**Table of mean nearest-neighbour distance, c-axis product of resistivity and mean free path and density, crystals of the CsCl type**

The table gives mean nearest-neighbour distance, c-axis product of resistivity and mean free path and density of 7 crystals of the CsCl type. These are calculated values, obtained with PBE in VASP 6.6.1.

```
crystal,mean nearest-neighbour distance (Å),c-axis product of resistivity and mean free path (×10⁻¹⁶ Ω m²),density (g/cm³)
CaAg,3.22,9.416,4.76
ScCu,2.83,9.689,5.19
ScRu,2.78,6.271,7.31
LiAg,2.75,10.307,5.96
AlRh,2.60,17.153,7.98
FeCo,2.46,7.597,8.30
BeNi,2.26,6.709,6.31
```

The c-axis product of resistivity and mean free path of AlRh is the largest in the set (17.153 ×10⁻¹⁶ Ω m²). The c-axis product of resistivity and mean free path of ScRu is the smallest (6.271 ×10⁻¹⁶ Ω m²). No clear link between the density and the c-axis product of resistivity and mean free path appears in these results.